# Calculated lattice parameter a and band gap for crystals of space group P-4m2 that contain fluorine

This section reports calculated lattice parameter a and band gap for 12 crystals of space group P-4m2 that contain fluorine. All values come from PBE calculations carried out in VASP 6.6.1.

```
crystal	a (Å)	band gap (eV)
LuTaN2F2	3.6329	2.2
Ba2Hf2N3F3	4.2427	2.2
LuNbN2F2	3.6389	1.8
LuVN2F2	3.5457	0.5
LuSbN2F2	3.6686	0.4
Al3C2F	2.9035	0.0
Cr2HF	2.8495	0.0
Cu2NF	2.9406	0.0
V3C2F	2.7774	0.0
Ti3C2F	2.9314	0.0
Cu2PF	3.0077	0.0
Cu2AsF	3.0738	0.0
```

- The lattice parameter a ranges from 2.7774 Å for V3C2F up to 4.2427 Å for Ba2Hf2N3F3.
- There is a general tendency for the band gap to be larger where the lattice parameter a is larger, although the pattern is not strict.
- An exception is LuSbN2F2 compared with LuTaN2F2: although the lattice parameter a of LuSbN2F2 is larger (3.6686 Å against 3.6329 Å), its band gap is smaller (0.4 eV against 2.2 eV).
- Splitting the table, the 6 entries that contain nitrogen average 3.6116 Å in lattice parameter a, compared with 2.9239 Å for the others.

Band gaps calculated with PBE are usually smaller than measured ones.